# Elastic constant C33 and degree of spin polarisation near the Fermi level of crystals of space group P4/mmm

For 7 crystals of space group P4/mmm, the elastic constant C33 and degree of spin polarisation near the Fermi level were calculated with PBE, using VASP 6.6.1, and the results are collected in the following table.

| crystal | C33 (GPa) | degree of spin polarisation (%) |
|---|---|---|
| GaFe2Co | 244 | 75 |
| FeAg | 156 | 71 |
| InFe2Co | 210 | 65 |
| Fe3Pd2Pt | 265 | 55 |
| TaRuC2 | 599 | 18 |
| HfVCN | 652 | 11 |
| CoNiW2 | 444 | 0 |

As the elastic constant C33 increases, the degree of spin polarisation near the Fermi level mostly decreases. Compare GaFe2Co with FeAg. The elastic constant C33 is higher for GaFe2Co (244 GPa, against 156 GPa), while the degree of spin polarisation near the Fermi level of GaFe2Co is higher (75 %, against 71 %). Averaged over the 4 crystals that contain iron, the elastic constant C33 is 219 GPa. For the remaining crystals the mean is 565 GPa. The highest elastic constant C33 is found for HfVCN and the lowest for FeAg.